The mean nearest-neighbour distance and density of 9 crystals of four elements were calculated with MACE-MPA-0+D3(BJ), using MACE, and are given in the table. Mean atomic mass is not a calculated result. It follows from the formula.

```
crystal     structure  mean nearest-neighbour distance (Å)  mean atomic mass (u)  density (g/cm³)
WMoTe2Se2        P3m1                                2.607                   115            8.583
HfWN2O2          C2/m                                1.971                    70            8.225
RbLiTa2O6         R32                                2.109                    55            7.316
AlInHgTe4         I-4                                2.690                   122            6.076
LaYAl2O6        I-42m                                2.003                    38            5.934
TaNb2VO10          Cm                                1.895                    41            5.003
Sr2ZnB2O6        C2/m                                1.670                    33            4.626
Al3Ga2InP6         Cm                                2.374                    43            3.413
TiVP4O14           P1                                1.574                    22            2.833
```

AlInHgTe4 has the largest mean nearest-neighbour distance at 2.690 Å. TiVP4O14 has the smallest mean nearest-neighbour distance at 1.574 Å. A larger mean nearest-neighbour distance generally goes with a higher mean atomic mass here, though not in every case. Al3Ga2InP6 and HfWN2O2 go against this: Al3Ga2InP6 has the larger mean nearest-neighbour distance (2.374 Å against 1.971 Å) but the lower mean atomic mass (43 u against 70 u).